Here we compare 13 films with (010) faces. We calculate their mean nearest-neighbour distance and electron affinity with r2SCAN, using the unnamed code.

```
crystal           crystal structure                    film  mean nearest-neighbour distance (Å)  electron affinity (eV)
CdSiN2(010)                  Pna2_1                  13.3 Å                                1.845                    3.92
ThTi2O6(010)                   C2/m                   3.8 Å                                1.858                    3.44
MgZn2O3(010)                   Imm2                   9.8 Å                                1.919                    4.02
YNbO4(010)                     C2/c                  16.4 Å                                1.937                    3.56
Mg2ZnO3(010)                   Immm                   8.6 Å                                2.096                    2.02
Ba3IrO6(010)                      –  12 Å, O at the surface                                2.136                    3.42
Cu2GeS3(010)                   Imm2                   5.5 Å                                2.200                    4.78
Cs2CuAuO2(010)                 C2/m                  11.6 Å                                2.219                    1.16
CaF2(010)                      Pnma                   8.9 Å                                2.251                    0.69
Mg2Zn4Te3S3(010)                 Cm                   6.2 Å                                2.373                    3.18
Ga3Sb2P(010)                   Imm2                   6.2 Å                                2.475                    4.75
SrSnS2(010)                  P2_1/c                   5.8 Å                                2.662                    1.90
TlAgSe(010)                    Pnma                  11.5 Å                                2.770                    3.59
```

Here the electron affinity gives no clear guide to the mean nearest-neighbour distance. A similar electron affinity does not guarantee a similar mean nearest-neighbour distance: YNbO4(010) and TlAgSe(010) give 3.56 eV and 3.59 eV, but 1.937 Å and 2.770 Å. We find the largest mean nearest-neighbour distance for TlAgSe(010), at 2.770 Å, and the smallest mean nearest-neighbour distance for CdSiN2(010), at 1.845 Å.